For each of 8 crystals that contain indium, the table gives the volume per atom, formation energy and bulk modulus as calculated with SOGGA in VASP 6.6.1.

<table>
<tr><th>crystal</th><th>volume per atom (Å³)</th><th>formation energy (eV/atom)</th><th>bulk modulus (GPa)</th></tr>
<tr><td>YSc2InN4 (P4/mmm)</td><td>12.3</td><td>−1.3741</td><td>191</td></tr>
<tr><td>Ga2InAsN2 (P3m1)</td><td>16.1</td><td>−0.0739</td><td>111</td></tr>
<tr><td>InP (rock salt)</td><td>20.0</td><td>−0.0228</td><td>90</td></tr>
<tr><td>In4SeC2S (I-4)</td><td>20.9</td><td>0.2143</td><td>85</td></tr>
<tr><td>In2AsP (P4/mmm)</td><td>21.2</td><td>−0.0259</td><td>81</td></tr>
<tr><td>InAs (rock salt)</td><td>22.2</td><td>−0.0565</td><td>76</td></tr>
<tr><td>Al3InSe4 (Pm-3m)</td><td>20.7</td><td>−0.3674</td><td>72</td></tr>
<tr><td>AlIn3Se4 (Pm-3m)</td><td>23.1</td><td>−0.3727</td><td>65</td></tr>
</table>

The largest volume per atom belongs to AlIn3Se4 and the smallest volume per atom to YSc2InN4. The bulk modulus and the volume per atom broadly run in opposite directions: crystals with a higher bulk modulus generally have a smaller volume per atom. Compare In2AsP with Al3InSe4: the bulk modulus is 81 GPa against 72 GPa, so higher for In2AsP, while the volume per atom of In2AsP is larger, 21.2 Å³ against 20.7 Å³. Of the entries, 3 contain selenium. Their mean volume per atom is 21.6 Å³, compared with 18.4 Å³ for the others.